The table lists the maximum zone-centre phonon frequency without LO shift, Debye temperature, formation energy and elastic constant C12 of 14 crystals of space group P4/mmm, calculated with PET-OMat-S in UPET.

| crystal | max. phonon at Γ, no LO shift (cm⁻¹) | elastic Debye temperature (K) | formation energy (eV/atom) | C12 (GPa) |
|---|---|---|---|---|
| CsCu4As3 | 210 | 204.7 | −0.10 | 17.5 |
| FeNi5Pt2 | 246 | 393.6 | −0.12 | 24.2 |
| CaMgSn2 | 206 | 219.2 | −0.41 | 26.7 |
| Zn3PtTeSe3 | 168 | 248.2 | −0.28 | 47.4 |
| FeCu | 289 | 397.7 | 0.09 | 60.3 |
| MnCu3 | 249 | 327.6 | 0.10 | 67.1 |
| AlRu2Mo3 | 338 | 416.2 | −0.03 | 97.6 |
| NiRuSi4 | 372 | 405.6 | −0.35 | 100.7 |
| HgRu2Si | 315 | 321.1 | −0.07 | 124.4 |
| Al5AgWMo | 342 | 467.1 | −0.07 | 130.7 |
| Al8Co3Ni4Rh | 373 | 486.1 | −0.67 | 131.3 |
| TaNbRu2 | 195 | 327.9 | −0.26 | 148.8 |
| TaWC2 | 587 | 502.1 | −0.17 | 287.1 |
| TiTaNb2N4 | 620 | 496.1 | −1.12 | 303.3 |

The maximum zone-centre phonon frequency without LO shift tends to be higher where the Debye temperature is higher. This does not hold for FeNi5Pt2 and HgRu2Si. The Debye temperature of FeNi5Pt2, 393.6 K, exceeds the 321.1 K of HgRu2Si, but the maximum zone-centre phonon frequency without LO shift of FeNi5Pt2 is lower: 246 cm⁻¹ against 315 cm⁻¹. Average Debye temperature of the 3 crystals that contain aluminium: 456.5 K. Of the others: 349.4 K. The Debye temperature is highest for TaWC2 (502.1 K) and lowest for CsCu4As3 (204.7 K).